Calculated band gap and ionisation energy: films with (001) faces

Calculated band gap and ionisation energy are given here for 17 films with (001) faces. The method is LDA, and the program is SIESTA. The structures used here come from an earlier relaxation with PBE.

```
crystal         crystal structure                    film  band gap (eV)  ionisation energy (eV)
GeO2(001)                  rutile                   5.8 Å            2.0                     8.3
OsS2(001)                    Pa-3                  11.3 Å            0.3                     5.2
ScAlN2(001)                     –  9 Å, Al at the surface            0.4                     5.7
Sc2InN3(001)                 Immm                   9.7 Å            0.8                     3.8
NbNO(001)                  P2_1/c                   7.7 Å            1.6                     6.8
Li2InCuP2(001)                  –  7 Å, Li at the surface            0.6                     3.5
Al4SiO8(001)                 C2/m                  14.8 Å            2.4                     6.9
HfO2(001)                  P2_1/c                   5.2 Å            4.1                     7.3
NaBiSe2(001)                Fd-3m                  15.1 Å            1.3                     5.1
CdAs(001)                    Pbca                   4.1 Å            1.2                     4.7
Nb3N5(001)                   Cmcm                  15.5 Å            0.8                     4.9
RuP4(001)                     P-1                  18.8 Å            0.4                     5.3
CaSnO3(001)                  Pnma                  11.2 Å            1.2                     6.2
YNbO4(001)                   P2/c                  10.6 Å            3.4                     7.4
Ag2SO4(001)                  Fddd                  12.3 Å            1.3                     6.5
ScAlO3(001)                  Pnma                   7.5 Å            3.6                     6.8
Ga2Ge2O7(001)                C2/c                  13.9 Å            2.5                     7.6
```

Crystals with a larger band gap mostly have a higher ionisation energy as well. The rule has exceptions. Compare CdAs(001) with ScAlN2(001). The band gap of CdAs(001) is larger: 1.2 eV against 0.4 eV. The ionisation energy of CdAs(001) is lower: 4.7 eV against 5.7 eV. Averaged over the 9 crystals that contain oxygen, the ionisation energy is 7.1 eV. Averaged over the others, it is 4.8 eV.